We start from a table of 7 silver vacancies. For each one it gives the density of states near the Fermi level and defect formation energy, as calculated with PBE in GPAW.

```
crystal    crystal structure                                      defect  DOS within 0.4 eV of the Fermi level (states/eV per atom)  defect formation energy (eV)
Sr2AgAuP2              P-6m2                Ag vacancy, cell of 23 atoms                                                      0.135                         0.454
ZnAg               CsCl type                Ag vacancy, cell of 31 atoms                                                      0.266                         0.548
Ag                       fcc                Ag vacancy, cell of 26 atoms                                                      0.269                         0.655
CaAg2P2               I4/mmm                Ag vacancy, cell of 24 atoms                                                      0.278                        −0.344
Ag3Pd             Cu3Au type                Ag vacancy, cell of 31 atoms                                                      0.300                         1.110
AlAg3             Cu3Au type                Ag vacancy, cell of 31 atoms                                                      0.334                         0.643
Zr3Ag4Ge2              P-62m  Ag vacancy (9-fold site), cell of 26 atoms                                                      0.491                         0.118
```

In this table, the density of states near the Fermi level and the defect formation energy show no clear relation. Of the crystals in the table, the Ag vacancy in Ag3Pd has the highest defect formation energy, 1.110 eV, and the Ag vacancy in CaAg2P2 the lowest, −0.344 eV. All defects here are neutral. Their energies refer to atoms exchanged with the pure elements.